I ran r2SCAN+rVV10 calculations in the unnamed plane-wave code for 8 crystals that contain lanthanum, and the table gives the band gaps that came out of them. The mean atomic mass is given by the formula and does not depend on the calculations.

```
crystal,structure,band gap (eV),mean atomic mass (u)
LaTe,rock salt,0.00,133
LaTiO2N,P1,0.63,47
La2S3,Pnma,1.28,75
LaTiO2N,P2_1,1.53,47
LaN,P4/nmm,1.71,76
La2O3,Ia-3,3.78,65
LaNbO4,I4_1/a,4.65,49
LaF3,P6_3/mmc,6.84,49
```

I find the largest band gap for LaF3, 6.84 eV, and the smallest for LaTe, 0.00 eV. Knowing the band gap of a crystal in this table tells me little about its mean atomic mass.